Crystals of three elements: refractive index and static permittivity

Using VASP with PBEsol, the refractive index and static permittivity were calculated for 7 crystals of three elements, and the results are collected below.

| crystal | long-wavelength refractive index | static relative permittivity |
|---|---|---|
| CaSO4 (Cmcm) | 1.66 | 7.13 |
| Zn3BeSe4 (P-43m) | 2.64 | 9.62 |
| HfTiO4 (Pnc2) | 2.41 | 32.88 |
| Lu3YO6 (R3) | 2.04 | 14.92 |
| MgCdS2 (Cm) | 2.24 | 7.94 |
| ScGaO3 (P6_3/mmc) | 2.19 | 42.69 |
| ZnPbS2 (P-4m2) | 2.82 | 12.58 |

The static permittivity ranges from 7.13 for CaSO4 to 42.69 for ScGaO3. The static permittivity and the refractive index of these crystals do not appear to be related in any systematic way. Averaged over the 3 crystals that contain sulfur, the static permittivity is 9.22. For the remaining crystals the mean is 25.03.